Here we compare 12 crystals that contain vanadium. For each one the table gives the elastic constant C13 and density of states near the Fermi level. The values come from PBEsol calculations in VASP 6.6.1.

```
crystal,C13 (GPa),DOS within 0.2 eV of the Fermi level (states/eV per atom)
Ta2NbVC2 (P3m1),137.62,0.39
Ta2VMoC2 (P3m1),147.78,0.41
TaNbVC3 (I4mm),123.57,0.42
VSiC2 (P3m1),134.90,0.42
V2O3 (R-3m),52.86,0.42
YVAl6 (I4mm),47.21,0.43
TaVO4 (I-4m2),130.96,0.49
HfVCN (P4/mmm),115.98,0.61
ScV2BrN2 (P-6m2),99.18,0.69
V2Pd (P4/nmm),173.20,0.88
VWGe (I4mm),162.88,0.91
V3S2 (R32),146.05,1.16
```

At the top of the elastic constant C13 scale stands V2Pd, with 173.20 GPa. At the bottom stands YVAl6, with 47.21 GPa. We find no clear link between the density of states near the Fermi level and the elastic constant C13 in these crystals.